Table of mean nearest-neighbour distance and net spin moment per atom for single layers

The following data cover 8 single layers. Their mean nearest-neighbour distance and net spin moment per atom were calculated with RPBE, using SIESTA.

| crystal | mean nearest-neighbour distance (Å) | net moment per atom (μB) |
|---|---|---|
| CrI3 | 2.7895 | 0.75 |
| CrBr3 | 2.5544 | 0.75 |
| CoCl2 | 2.4780 | 1.00 |
| VW2Se2S4 | 2.4425 | 0.03 |
| CrCl3 | 2.3872 | 0.75 |
| HfTiV2O8 | 1.9830 | 0.17 |
| CrRe2MoO12 | 1.7898 | 0.06 |
| CrReO6 | 1.7716 | 0.03 |

Crystals with a larger mean nearest-neighbour distance tend to have a larger net spin moment per atom as well. One departure from the tendency involves CrI3 and CoCl2. Although CrI3 has the larger mean nearest-neighbour distance of the two, at 2.7895 Å against 2.4780 Å, its net spin moment per atom of 0.75 μB is smaller than the 1.00 μB of CoCl2.

CoCl2 and VW2Se2S4 have nearly the same mean nearest-neighbour distance (2.4780 Å and 2.4425 Å) but clearly different net spin moments per atom (1.00 μB and 0.03 μB). For the 3 crystals that contain oxygen, the net spin moment per atom averages 0.09 μB. The remaining entries average 0.66 μB.